Densities of states near the Fermi level of crystals that contain gallium: calculated values

This table holds calculated densities of states near the Fermi level for 10 crystals that contain gallium. The calculations used r2SCAN+D3(BJ) and were run in GPAW. Before these calculations, I relaxed the crystal structures with PBE+D3(BJ). I did not calculate the mean atomic mass. It comes directly from the chemical formula.

```
crystal,structure,DOS within 0.2 eV of the Fermi level (states/eV per atom),mean atomic mass (u)
Ga2B2PN3,Pmm2,0.166,29.26
GaCuO2,P4mm,0.340,41.32
GaS,NiAs type,0.269,50.89
GaCuSb2S5,P3m1,0.168,59.68
GaAgSeS,R3m,0.813,72.16
GaCuTeS,Pm,0.451,73.23
GaCuSb2Se5,P3m1,0.191,85.74
Ga2Te2Se,R-3m,0.313,94.72
GaCuSb2Te5,P3m1,0.241,112.75
GaHgTe2,P-6m2,0.130,131.38
```

Knowing the mean atomic mass of a crystal in this set says little about its density of states near the Fermi level.